### Point defects in crystals that contain oxygen: calculated gap between filled and empty levels and outward shift of the neighbours

Listed below are 11 point defects in crystals that contain oxygen together with their gap between filled and empty levels and outward shift of the neighbours, as calculated with PBEsol using VASP.

| crystal | crystal structure | defect | gap between filled and empty levels (eV) | mean outward shift of neighbours (Å) |
|---|---|---|---|---|
| MgZnO2 | P3m1 | Mg-on-Zn antisite (site 1 of 2), cell of 32 atoms | 1.718 | -0.011 |
| LuAlO3 | R3c | Lu vacancy, cell of 39 atoms | 0.000 | 0.216 |
| Mg2ZnCdO4 | R-3m | Cd vacancy, cell of 31 atoms | 0.000 | 0.069 |
| Si2GeSnO8 | Cmm2 | O vacancy (next to 1 Ge, 1 Si and 1 Sn), cell of 23 atoms | 1.916 | -0.085 |
| Al2O3 | R3m | Al vacancy (5-fold site), cell of 34 atoms | 0.000 | 0.049 |
| Mg2SiO4 | spinel | O vacancy, cell of 27 atoms | 2.485 | -0.092 |
| ScGa2InO6 | P-3m1 | Sc-on-Ga antisite, cell of 30 atoms | 2.446 | 0.083 |
| MgAl2O4 | Imma | Mg-on-Al antisite (4-fold site), cell of 28 atoms | 0.000 | 0.116 |
| Al2AsPO8 | I-4 | Al vacancy, cell of 23 atoms | 0.326 | -0.040 |
| SnO2 | P4_2/mnm | O vacancy, cell of 23 atoms | 1.055 | -0.061 |
| ZrHfGe2O8 | P422 | O vacancy, cell of 23 atoms | 2.538 | -0.335 |

The table shows a tendency for the outward shift of the neighbours to be smaller in crystals whose gap between filled and empty levels is larger. One counterexample is the Sc-on-Ga antisite in ScGa2InO6, whose gap between filled and empty levels of 2.446 eV is larger than that of the Al vacancy in Al2AsPO8 (0.326 eV). Its outward shift of the neighbours of 0.083 Å is nevertheless larger than the -0.040 Å found for the Al vacancy in Al2AsPO8. The largest outward shift of the neighbours in the table belongs to the Lu vacancy in LuAlO3 (0.216 Å), the smallest to the O vacancy in ZrHfGe2O8 (-0.335 Å). Splitting the table by whether the crystals contain aluminium gives a mean outward shift of the neighbours of 0.085 Å for those 4 and -0.062 Å for the rest.